This table holds calculated band gap and density for 9 crystals that contain gallium. The calculations used rev-vdW-DF2 and were run in CP2K 2026.2. Mean atomic mass comes from the chemical formula, not from the calculations.

| crystal | structure | band gap (eV) | mean atomic mass (u) | density (g/cm³) |
|---|---|---|---|---|
| Sr2TaGaO6 | Fm-3m | 4.080 | 52.19 | 6.939 |
| YGaN2 | R-3m | 1.618 | 46.66 | 6.351 |
| GaInSbAs | Pmm2 | 0.000 | 95.31 | 5.285 |
| Ca2GaPb | Amm2 | 0.000 | 89.27 | 5.046 |
| GaAlN2 | P-4m2 | 2.655 | 31.18 | 4.627 |
| Al3GaInB3N8 | Pm | 2.220 | 25.62 | 4.503 |
| AlGaIn2As2P2 | Pm | 0.336 | 67.27 | 4.487 |
| GaInP2 | P-4m2 | 0.611 | 61.62 | 4.353 |
| GaBP2 | R3m | 0.485 | 35.62 | 3.683 |

The mean band gap is 0.477 eV for crystals that contain phosphorus, of which there are 3. For the rest it is 1.762 eV. Crystals with a higher mean atomic mass mostly have a smaller band gap. Sr2TaGaO6 and Al3GaInB3N8 go against this tendency. Sr2TaGaO6 has the higher mean atomic mass of the two (52.19 u against 25.62 u). Yet its band gap is larger: 4.080 eV against 2.220 eV. Not all of these crystals are known to be makeable. The calculations do not settle this, and some exist only on paper.